**Table of density, mean nearest-neighbour distance and density of states near the Fermi level for crystals of two elements**

For 19 crystals of two elements, the density, mean nearest-neighbour distance and density of states near the Fermi level were computed with PBE using SIESTA 5.4.2, and the results are collected in the following table. The column of mean atomic mass is given for reference and follows from the formula alone.

```
crystal   structure  density (g/cm³)  mean atomic mass (u)  mean nearest-neighbour distance (Å)  DOS within 0.2 eV of the Fermi level (states/eV per atom)
NiH       rock salt              7.8                 29.85                                1.855                                                       0.43
Si7C             Pm              2.4                 26.08                                2.155                                                       0.07
V3Si          Pm-3n              5.7                 45.23                                2.426                                                       1.51
CoMo2      fluorite              8.8                 83.61                                2.485                                                       1.36
Si3Sn2           Cm              4.0                 64.33                                2.514                                                       0.06
Ni2Pt     CdI2 type             13.5                104.16                                2.527                                                       1.62
MnAl      CsCl type              5.3                 40.96                                2.558                                                       0.99
CuSn      NiAs type              7.7                 91.13                                2.640                                                       0.33
YZn5         P6/mmm              6.8                 69.30                                2.666                                                       0.32
ScCu2        I4/mmm              6.4                 57.35                                2.676                                                       0.39
InPd2      P6_3/mmc             10.5                109.22                                2.713                                                       0.38
TaMo2          Fmmm             12.5                124.28                                2.734                                                       0.52
MgZn7         P-6m2              6.7                 60.25                                2.746                                                       0.23
AlPt3    Cu3Au type             16.8                153.06                                2.774                                                       0.72
SrAl4        I4/mmm              2.9                 39.11                                2.806                                                       0.25
InPd        WC type              9.6                110.62                                2.829                                                       0.46
GaSb          I-4m2              6.4                 95.74                                2.905                                                       0.41
LuBr2      fluorite              6.8                111.59                                2.989                                                       0.86
LuIn3    Cu3Au type              8.8                129.86                                3.264                                                       0.41
```

The densities range from 2.4 g/cm³ for Si7C to 16.8 g/cm³ for AlPt3. In general, the mean atomic mass is higher where the density is higher. A counterexample is NiH, whose density (7.8 g/cm³) is higher than that of Si3Sn2 (4.0 g/cm³) but whose mean atomic mass (29.85 u) is lower than the value for Si3Sn2 (64.33 u). Si3Sn2 is less dense than NiH despite its heavier atoms. This follows from the larger volume per atom of Si3Sn2, 26.409 Å³ against 6.386 Å³. MgZn7 and LuBr2 have nearly the same density (6.7 g/cm³ and 6.8 g/cm³) but clearly different mean atomic masses (60.25 u and 111.59 u). For the subset of 3 crystals that contain silicon, the average density amounts to 4.0 g/cm³, whereas the other crystals average 8.6 g/cm³.

The densities from PBE tend to be slightly too low, since the volumes it gives are usually slightly larger than measured.